Using MACE with MACE-MPA-0, mean nearest-neighbour distance, formation energy and maximum zone-centre phonon frequency without LO shift were calculated for 15 crystals of space group C2/m. The table gives the results.

```json
[
  {"crystal": "Si3CO8", "mean nearest-neighbour distance (Å)": 1.6523, "formation energy (eV/atom)": -1.86, "max. phonon at Γ, no LO shift (cm⁻¹)": 1002},
  {"crystal": "Al3InO6", "mean nearest-neighbour distance (Å)": 1.8443, "formation energy (eV/atom)": -2.71, "max. phonon at Γ, no LO shift (cm⁻¹)": 832},
  {"crystal": "Ge3PbO8", "mean nearest-neighbour distance (Å)": 1.9388, "formation energy (eV/atom)": -1.51, "max. phonon at Γ, no LO shift (cm⁻¹)": 705},
  {"crystal": "Nb2Mo4N3", "mean nearest-neighbour distance (Å)": 2.1017, "formation energy (eV/atom)": -0.47, "max. phonon at Γ, no LO shift (cm⁻¹)": 487},
  {"crystal": "CaZnO2", "mean nearest-neighbour distance (Å)": 2.1151, "formation energy (eV/atom)": -2.24, "max. phonon at Γ, no LO shift (cm⁻¹)": 477},
  {"crystal": "Sr4NbRhO8", "mean nearest-neighbour distance (Å)": 2.1531, "formation energy (eV/atom)": -2.62, "max. phonon at Γ, no LO shift (cm⁻¹)": 735},
  {"crystal": "YSc2GaN4", "mean nearest-neighbour distance (Å)": 2.1718, "formation energy (eV/atom)": -1.31, "max. phonon at Γ, no LO shift (cm⁻¹)": 679},
  {"crystal": "Hf2TiWC4", "mean nearest-neighbour distance (Å)": 2.2199, "formation energy (eV/atom)": -0.76, "max. phonon at Γ, no LO shift (cm⁻¹)": 703},
  {"crystal": "Zr3Hf2N5", "mean nearest-neighbour distance (Å)": 2.2604, "formation energy (eV/atom)": -1.78, "max. phonon at Γ, no LO shift (cm⁻¹)": 481},
  {"crystal": "Lu4HfSe4O4", "mean nearest-neighbour distance (Å)": 2.3396, "formation energy (eV/atom)": -2.78, "max. phonon at Γ, no LO shift (cm⁻¹)": 592},
  {"crystal": "Co6Pd", "mean nearest-neighbour distance (Å)": 2.4742, "formation energy (eV/atom)": 0.06, "max. phonon at Γ, no LO shift (cm⁻¹)": 231},
  {"crystal": "Co4Ni", "mean nearest-neighbour distance (Å)": 2.4768, "formation energy (eV/atom)": 0.01, "max. phonon at Γ, no LO shift (cm⁻¹)": 244},
  {"crystal": "Ni5Pd", "mean nearest-neighbour distance (Å)": 2.4850, "formation energy (eV/atom)": 0.04, "max. phonon at Γ, no LO shift (cm⁻¹)": 267},
  {"crystal": "CuAu7", "mean nearest-neighbour distance (Å)": 2.8558, "formation energy (eV/atom)": 0.00, "max. phonon at Γ, no LO shift (cm⁻¹)": 152},
  {"crystal": "Pb6SeS5", "mean nearest-neighbour distance (Å)": 3.0031, "formation energy (eV/atom)": -0.55, "max. phonon at Γ, no LO shift (cm⁻¹)": 205}
]
```

At 1002 cm⁻¹, the maximum zone-centre phonon frequency without LO shift of Si3CO8 is the highest in the set, while CuAu7 sits at the bottom with 152 cm⁻¹. The maximum zone-centre phonon frequency without LO shift mostly runs against the mean nearest-neighbour distance here, with some exceptions. Compare Hf2TiWC4 with Nb2Mo4N3. The mean nearest-neighbour distance of Hf2TiWC4 is 2.2199 Å, that of Nb2Mo4N3 2.1017 Å, and yet the maximum zone-centre phonon frequency without LO shift of Hf2TiWC4 (703 cm⁻¹) is higher than that of Nb2Mo4N3 (487 cm⁻¹). Mean maximum zone-centre phonon frequency without LO shift: 724 cm⁻¹ for the 6 crystals that contain oxygen, 383 cm⁻¹ for all others.